**Band gap and ionisation energy computed for a set of films that contain mercury**

We ran AM05 calculations in SIESTA 5.4.2 on 8 films that contain mercury and collected their band gap and ionisation energy in the table below.

| crystal | crystal structure | film | band gap (eV) | ionisation energy (eV) |
|---|---|---|---|---|
| HgCdTe2(11-20) | P3m1 | 4.6 Å | 2.28 | 5.3 |
| CdHgTeSe(11-20) | R3m | 4.5 Å | 1.80 | 5.3 |
| ZnHgS2(11-20) | R3m | 7.9 Å | 1.74 | 5.7 |
| MgCd2HgSe4(010) | Cm | 8.6 Å | 1.59 | 5.8 |
| TiHgN2(11-20) | P3m1 | 5.1 Å | 1.47 | 4.2 |
| Hg2TeS(11-20) | R3m | 6.6 Å | 1.19 | 5.1 |
| Cd3Hg3Te2Se4(11-20) | – | 7 Å, Se at the surface | 0.97 | 5.4 |
| Cd3Hg3Te2S4(11-20) | – | 7 Å, S at the surface | 0.75 | 5.5 |

No crystal in the table has an ionisation energy above that of MgCd2HgSe4(010) (5.8 eV) or below that of TiHgN2(11-20) (4.2 eV). In this table, the ionisation energy and the band gap show no clear relation to each other.